### Volume per atom, maximum atomic spin moment and density for a set of crystals of space group P4/mmm

For 10 crystals of space group P4/mmm, the volume per atom, maximum atomic spin moment and density were calculated with PBEsol, using Quantum ESPRESSO, and are given in the following table.

```
crystal    volume per atom (Å³)  max. spin moment of an atom (μB)  density (g/cm³)
Mn4Co4CN                   10.3                               1.9             7.79
MnFe2Ni9                   10.7                               3.1             9.01
Mn2Co5Pt                   10.8                               1.7            11.50
SrCoNO2                    10.9                               0.4             5.86
Mn6AlAuC2                  11.1                               2.6             8.63
SrTi3O6                    11.3                               1.1             4.79
VAl2Fe4W                   11.7                               0.2             9.11
Fe2CoPd                    12.1                               2.8             9.49
La2NiSnO6                  12.5                               0.4             7.35
FeNiPt2                    13.2                               3.2            15.90
```

No systematic dependence of the volume per atom on the density can be discerned among the crystals listed. Dividing the mean atomic mass of a crystal by its volume per atom gives its density. The factor 1.6605 converts u per Å³ into g/cm³. The 4 crystals that contain manganese have a mean volume per atom of 10.7 Å³. For the remaining crystals the mean is 11.9 Å³. The largest volume per atom in the table belongs to FeNiPt2, with 13.2 Å³, and the smallest to Mn4Co4CN, with 10.3 Å³.